## The formation energy, volume per atom, bulk modulus and elastic constant C44 of crystals of three elements from calculation

The table that follows gives calculated values of formation energy, volume per atom, bulk modulus and elastic constant C44 for 18 crystals of three elements. All calculations were run in UPET with PET-OMat-S.

\begin{tabular}{lrrrrr}
\hline
crystal & structure & formation energy (eV/atom) & volume per atom (Å³) & bulk modulus (GPa) & C44 (GPa) \\
\hline
Ti3Mo2N5 & R-3m & -1.1458 & 9.78 & 294.2 & 156.9 \\
Ta3NbN2 & P3m1 & -0.8286 & 13.63 & 244.8 & 71.7 \\
Co2RhRu & P3m1 & 0.0890 & 12.59 & 215.9 & 96.7 \\
FeCoSi & P-3m1 & -0.4162 & 10.89 & 195.9 & 70.7 \\
Si2PbC3 & I-4m2 & 0.4512 & 12.80 & 162.7 & 112.3 \\
Fe4CoPd5 & P4/mmm & -0.0351 & 13.69 & 141.2 & 96.9 \\
TiCu2Ag & I-4m2 & 0.0450 & 14.49 & 125.5 & 74.4 \\
Co3Ge2Se2 & R-3m & -0.1015 & 15.08 & 95.4 & 59.9 \\
CdNi2Pb & P-6m2 & 0.0397 & 18.10 & 92.9 & 32.0 \\
CdFe3Sn & R3m & 0.1352 & 16.00 & 88.7 & 30.0 \\
CuAgSn & half-Heusler & 0.0371 & 19.77 & 77.9 & 21.1 \\
YTiSn & P4/nmm & -0.5482 & 24.23 & 72.1 & 35.8 \\
In4NiCu & I422 & -0.0521 & 19.31 & 70.6 & 12.1 \\
Zn3CdSe4 & P-4m2 & -0.6805 & 25.09 & 52.7 & 32.1 \\
Lu3Sc5S & P-62m & -0.3596 & 24.07 & 51.8 & 38.0 \\
Ag3PTe4 & I-42m & 0.0006 & 31.31 & 40.4 & 17.6 \\
Mg2CdBi2 & P-3m1 & -0.0554 & 29.67 & 37.8 & 11.5 \\
KNa2As & Heusler & -0.3585 & 25.82 & 19.7 & 12.3 \\
\hline
\end{tabular}

A larger volume per atom generally goes along with a lower bulk modulus in this table. Counter to this trend, the volume per atom of Ta3NbN2 (13.63 Å³) is larger than that of FeCoSi (10.89 Å³), and yet the bulk modulus of Ta3NbN2 (244.8 GPa) is higher than that of FeCoSi (195.9 GPa).